**Minimum direct gaps across a set of crystals that contain magnesium**

Calculated with LDA in GPAW, the minimum direct gaps of 6 crystals that contain magnesium are collected in the table below. The crystal structures had been relaxed with rev-vdW-DF2 before these calculations. Unlike the other columns, the mean atomic mass comes from the formula rather than from the calculations.

| crystal | structure | minimum direct gap (eV) | mean atomic mass (u) |
|---|---|---|---|
| MgZnBr4 | P2/m | 3.05 | 68 |
| MgSn3O4 | I4mm | 1.97 | 56 |
| MgPbF4 | Pmn2_1 | 4.50 | 51 |
| MgCdS2 | P-6m2 | 1.05 | 50 |
| Mg2CdSnO4 | P4mm | 0.97 | 43 |
| MgCdO2 | P4/nmm | 1.37 | 42 |

Crystals with a larger minimum direct gap mostly have a higher mean atomic mass as well. An exception is MgPbF4 against MgZnBr4: MgPbF4 has the larger minimum direct gap of the two (4.50 eV against 3.05 eV), yet its mean atomic mass of 51 u is lower than that of MgZnBr4 (68 u). The 3 crystals that contain cadmium have a mean minimum direct gap of 1.13 eV, the others one of 3.17 eV. The largest minimum direct gap in the table belongs to MgPbF4 (4.50 eV), the smallest to Mg2CdSnO4 (0.97 eV).